Computed values of lattice parameter b and lattice parameter a for crystals of space group Pmn2_1

VASP 6.6.1 calculations with LAK provided the lattice parameter b and lattice parameter a of the 10 crystals of space group Pmn2_1 in the table.

```
crystal,b (Å),a (Å)
GaAlN2,5.48,3.166
TiPtSi2,5.53,3.550
NiPdGe2,5.67,3.537
TiPtGe2,5.71,3.726
Al2SeS,5.75,3.760
InAlN2,5.91,3.320
AlBP2,6.33,3.497
AgBiF4,6.43,3.755
GaAlP2,6.73,3.885
AlInP2,7.04,4.036
```

The lattice parameter a is largest for AlInP2, at 4.036 Å, and smallest for GaAlN2, at 3.166 Å. A larger lattice parameter b tends to accompany a larger lattice parameter a, though not in every case. InAlN2 and TiPtSi2 are one exception. InAlN2 has the larger lattice parameter b of the two, 5.91 Å compared with 5.53 Å, while its lattice parameter a, 3.320 Å, is smaller than that of TiPtSi2, 3.550 Å. The 3 crystals in the table that contain phosphorus differ in mean lattice parameter a from the others: 3.806 Å compared with 3.545 Å.